For 10 crystals of space group Cc, the maximum atomic spin moment, formation energy and band gap on the k-point mesh listed here come from calculations with PBE+U, carried out in VASP. Zero stands for any gap under 0.1 eV.

| crystal | max. spin moment of an atom (μB) | formation energy (eV/atom) | gap on the k-point mesh (eV) |
|---|---|---|---|
| La3GdAsP7 | 6.89 | -1.08 | 0.43 |
| SrGd2Si2Se8 | 6.88 | -1.53 | 2.08 |
| LiEuB3S6 | 6.74 | -1.17 | 2.29 |
| MnAl2Fe2O7 | 4.62 | -2.44 | 2.44 |
| MnP3O9 | 3.87 | -2.52 | 1.60 |
| CaLiMnF6 | 3.82 | -3.38 | 1.79 |
| SrLiMnF6 | 3.82 | -3.38 | 1.79 |
| BaLiMnF6 | 3.82 | -3.38 | 1.84 |
| Cs3Rb5MnO6 | 3.01 | -1.40 | 0.82 |
| Sr2V3O9 | 1.03 | -2.82 | 1.74 |

Knowing the maximum atomic spin moment of a crystal here says little about its band gap on the k-point mesh, as the two do not follow each other in any clear way. The largest band gap on the k-point mesh in the table belongs to MnAl2Fe2O7, at 2.44 eV, while La3GdAsP7 sits at the other end with 0.43 eV. Close as La3GdAsP7 and SrGd2Si2Se8 are in maximum atomic spin moment (6.89 μB and 6.88 μB), they stand well apart in band gap on the k-point mesh: 0.43 eV for La3GdAsP7, 2.08 eV for SrGd2Si2Se8.